The table that follows gives calculated values of electron affinity, minimum direct gap and mean nearest-neighbour distance for 10 films with (100) faces. All calculations were run in CP2K 2026.2 with PBE.

| crystal | crystal structure | film | electron affinity (eV) | minimum direct gap (eV) | mean nearest-neighbour distance (Å) |
|---|---|---|---|---|---|
| SrAgSeF(100) | P4/nmm | 6.3 Å | 3.1 | 0.532 | 2.5381 |
| Si2Ge2SbN3O2(100) | – | 10 Å, Sb at the surface | 3.2 | 1.028 | 1.8208 |
| NbNO(100) | I4_1md | 3.9 Å | 5.1 | 1.867 | 1.9376 |
| TaSi2BiO8(100) | I-4m2 | 3.4 Å | 4.9 | 1.917 | 1.7215 |
| Si2Ge2PN3O2(100) | – | 10 Å, P at the surface | 3.8 | 1.933 | 1.7438 |
| GeO2(100) | P4_12_12 | 9.9 Å | 5.4 | 2.914 | 1.7724 |
| CaTa2O6(100) | P4_2/mnm | 9.8 Å | 4.4 | 3.008 | 1.9521 |
| Al3GaO6(100) | – | 12 Å, Ga at the surface | 3.6 | 3.663 | 1.8073 |
| K5Br2Cl3(100) | C2/m | 19.9 Å | 2.5 | 3.749 | 3.1427 |
| SrBrF(100) | P4/nmm | 8.3 Å | 1.9 | 4.280 | 2.6895 |

Crystals with a larger electron affinity tend to have a smaller mean nearest-neighbour distance. A comparison of NbNO(100) with Si2Ge2PN3O2(100) runs the other way. With 5.1 eV against 3.8 eV, the electron affinity of NbNO(100) is larger, while its mean nearest-neighbour distance, 1.9376 Å against 1.7438 Å, is larger. In the case of GeO2(100) and TaSi2BiO8(100), the trend fails as well. With 5.4 eV, the electron affinity of GeO2(100) is larger than that of TaSi2BiO8(100) (4.9 eV), whereas the mean nearest-neighbour distance of GeO2(100), at 1.7724 Å, is larger than the 1.7215 Å of TaSi2BiO8(100). Taken together, the 7 crystals that contain oxygen reach a mean electron affinity of 4.3 eV. For the remaining crystals the mean is 2.5 eV. At the upper end of the electron affinity values stands GeO2(100) with 5.4 eV. The lower end is held by SrBrF(100), with 1.9 eV.